This section turns to 8 crystals that contain nitrogen, whose volume per atom, formation energy and density were computed with SevenNet-l3i5 as implemented in SevenNet and are listed in the table that follows.

```
crystal     structure  volume per atom (Å³)  formation energy (eV/atom)  density (g/cm³)
Na3N           P6/mmm                 20.66                      0.2309             1.67
Zr2N           rutile                 16.35                     −1.2468             6.65
Al2InAsN2        P3m1                 16.07                     −0.3327             4.68
LaGeNO2    I2_12_12_1                 12.09                     −1.8147             7.08
Hf2NbMoN4       I-4m2                 11.34                     −1.2089            11.02
HfTa5N6         P-31m                 11.03                     −1.0367            14.65
TaNbN2           Pmmn                 10.94                     −0.9041            11.46
Ta2VN3            R32                 10.37                     −1.0735            12.13
```

Within this set, Na3N has the largest volume per atom, at 20.66 Å³, whereas Ta2VN3 has the smallest volume per atom, at 10.37 Å³. As a rough tendency, rather than a strict rule, the density is lower for those crystals whose volume per atom is larger.

Zr2N runs against this tendency: its volume per atom of 16.35 Å³ is larger than that of Al2InAsN2 (16.07 Å³), yet its density, 6.65 g/cm³, is higher than the 4.68 g/cm³ found for Al2InAsN2. Since density is the mean atomic mass divided by the volume per atom, the heavier atoms of Zr2N, averaging 65.48 u against 45.29 u for Al2InAsN2, make it the denser of the two despite its larger volume per atom. For the 3 crystals that contain tantalum, the volume per atom averages 10.78 Å³, whereas for the remaining crystals it averages 15.30 Å³.